Point defects in crystals that contain molybdenum: outward shift of the neighbours, maximum shift of a host atom and maximum gap near the Fermi level

The following table gathers the outward shift of the neighbours, maximum shift of a host atom and maximum gap near the Fermi level of 12 point defects in crystals that contain molybdenum. All values come from calculations with rev-vdW-DF2, carried out in VASP 6.6.1.

| crystal | crystal structure | defect | mean outward shift of neighbours (Å) | max. shift of a host atom (Å) | max. gap near the Fermi level (eV) |
|---|---|---|---|---|---|
| WMo3Te8 | P-6m2 | Te vacancy (site 2 of 4), cell of 35 atoms | 0.48 | 1.76 | 0.28 |
| WMoTe2Se2 | P-6m2 | Te-on-Se antisite, cell of 24 atoms | 0.05 | 0.05 | 0.57 |
| MoSeS | P-6m2 | Se-on-S antisite, +2% biaxial strain in the (0001) plane, cell of 24 atoms | 0.03 | 0.03 | 0.50 |
| TaReMo2S8 | Pmm2 | Ta-on-Mo antisite (site 2 of 2), cell of 24 atoms | 0.02 | 0.03 | 0.39 |
| Mo4Se5S3 | P3m1 | S vacancy (site 3 of 3), cell of 35 atoms | 0.02 | 0.10 | 0.37 |
| WMoSe4 | Pmmn | Mo-on-W antisite, cell of 24 atoms | 0.00 | 0.01 | 0.85 |
| WMo3Se8 | P-6m2 | Se vacancy (site 3 of 4), cell of 35 atoms | -0.01 | 0.06 | 0.29 |
| W3MoS8 | Pmm2 | S vacancy (site 4 of 4), cell of 23 atoms | -0.03 | 0.04 | 0.24 |
| WMoTeS3 | P3m1 | S-on-Te antisite, cell of 24 atoms | -0.04 | 0.04 | 0.64 |
| MoTe2 | P6_3/mmc | Mo-on-Te antisite, −2% biaxial strain in the (0001) plane, cell of 24 atoms | -0.15 | 0.15 | 0.28 |
| WMoTe4 | P-6m2 | Mo-on-Te antisite (next to 3 Mo), cell of 24 atoms | -0.15 | 0.16 | 0.23 |
| WMoTe3Se | P3m1 | W-on-Se antisite, cell of 24 atoms | -0.17 | 0.17 | 0.27 |

Of the crystals in the table, the Te vacancy in WMo3Te8 has the largest maximum shift of a host atom, 1.76 Å, and the Mo-on-W antisite in WMoSe4 the smallest, 0.01 Å. In most cases, a crystal with a larger maximum gap near the Fermi level has a smaller maximum shift of a host atom, though this should be read as a tendency rather than a strict rule.

Looking closely, the S vacancy in Mo4Se5S3 and the S vacancy in W3MoS8 do not fit the pattern. The maximum gap near the Fermi level is 0.37 eV for the S vacancy in Mo4Se5S3 and 0.24 eV for the S vacancy in W3MoS8, while the maximum shift of a host atom is 0.10 Å for the S vacancy in Mo4Se5S3 and 0.04 Å for the S vacancy in W3MoS8, so the maximum shift of a host atom of the S vacancy in Mo4Se5S3 is larger. The crystals the Te vacancy in WMo3Te8 and the Mo-on-Te antisite in WMoTe4 also go against the tendency. With 0.28 eV against 0.23 eV, the Te vacancy in WMo3Te8 has the larger maximum gap near the Fermi level of the two, but its maximum shift of a host atom (1.76 Å) is larger than the 0.16 Å of the Mo-on-Te antisite in WMoTe4.